### Density of states near the Fermi level, work function and maximum atomic spin moment for a set of films that contain nickel

Below are calculated values of density of states near the Fermi level, work function and maximum atomic spin moment for 14 films that contain nickel. The calculations used PBE in GPAW. Structures were relaxed beforehand with PBEsol.

```
crystal	film	DOS within 0.2 eV of the Fermi level (states/eV per atom)	work function (eV)	max. spin moment of an atom (μB)
FeNiPt2(110)	8 Å, Ni at the surface	0.848	5.0	3.012
FeNi(110)	9 Å, Fe at the surface	0.890	4.6	2.886
Fe3Ni5Pt2(101)	10 Å, Pt at the surface	0.826	5.2	2.733
Fe3NiPt(001)	13 Å, Pt at the surface	0.845	5.0	2.732
Fe2Ni3Ru(110)	10 Å, Ru at the surface	1.138	4.8	2.539
V2Ni3Pt3Si3Ge(110)	7 Å, V at the surface	0.803	4.7	1.093
NiPt2(0001)	13 Å, Pt at the surface	1.457	5.4	0.918
Ni3AuPd2(100)	13 Å, Au at the surface	1.375	5.2	0.834
NiPdPt3(100)	8 Å, Ni at the surface	1.705	5.1	0.814
NiPt(110)	8 Å, Pt at the surface	1.597	5.3	0.793
Ni2Pt(110)	7 Å, Pt at the surface	1.671	5.2	0.759
Ni2AuPt(110)	8 Å, Au at the surface	1.392	5.1	0.709
Ni2AgAu(110)	8 Å, Au at the surface	1.401	5.1	0.481
NiPt2Ir(010)	8 Å, Ni at the surface	1.428	5.1	0.294
```

The maximum atomic spin moment tends to fall as the density of states near the Fermi level rises. Some crystals do not follow this. FeNi(110) and V2Ni3Pt3Si3Ge(110) do not fit the tendency. The density of states near the Fermi level is 0.890 states/eV per atom for FeNi(110) and 0.803 states/eV per atom for V2Ni3Pt3Si3Ge(110). The maximum atomic spin moment is 2.886 μB for FeNi(110) and 1.093 μB for V2Ni3Pt3Si3Ge(110), so the maximum atomic spin moment of FeNi(110) is larger. The maximum atomic spin moment is largest for FeNiPt2(110), with 3.012 μB. It is smallest for NiPt2Ir(010), with 0.294 μB. Split the table into the 5 crystals that contain iron and the rest. The mean maximum atomic spin moment is 2.780 μB for the first group and 0.744 μB for the second.